### Calculated band gap and lattice parameter c for crystals of space group Fmm2 that contain chlorine

Here 6 crystals of space group Fmm2 that contain chlorine appear with their band gap and lattice parameter c, each computed with PBE using VASP.

```
crystal     band gap (eV)    c (Å)
Rb2HfI3Cl3          2.376  11.4995
Cu2SiP2Cl2          0.380  13.6552
Cu3BiP2Cl2          0.309  12.3216
Cu2SnP2Cl2          0.000  13.0322
K2WBr3Cl3           0.000  10.3642
Cu2GeP2Cl2          0.000  12.7755
```

The table reveals no clear link between the band gap and the lattice parameter c.